We report the effective hole mass, effective electron mass, formation energy and density of 7 crystals that contain arsenic, calculated at the LDA level with CP2K 2026.2.

```
crystal             hole mass (mₑ)  electron mass (mₑ)  formation energy (eV/atom)  density (g/cm³)
Al2GaB2As5 (Imm2)            0.236               0.364                     -0.1100             4.70
Al2In2SbAsP2 (Pm)            0.148               0.090                     -0.2807             4.51
Al6Sb3As2P (Pm)              0.300               0.271                     -0.3362             3.96
Ga4As3P (Pc)                 0.103               0.045                     -0.3503             5.15
Al4GaIn3As8 (Amm2)           0.126               0.061                     -0.3572             4.82
AlGa5As6 (Pm)                0.094               0.038                     -0.3574             5.14
Sc2Al2GaAs5 (Imm2)           0.407               0.869                     -0.5723             4.07
```

The data show a tendency for density to be lower where effective hole mass is larger. Compared with Al2In2SbAsP2, Al2GaB2As5 has a larger effective hole mass (0.236 mₑ versus 0.148 mₑ) and yet a higher density (4.70 g/cm³ versus 4.51 g/cm³). Across the set, density spans 3.96 g/cm³ (Al6Sb3As2P) to 5.15 g/cm³ (Ga4As3P). These results do not establish that every crystal listed can be made, and some are known only from calculations.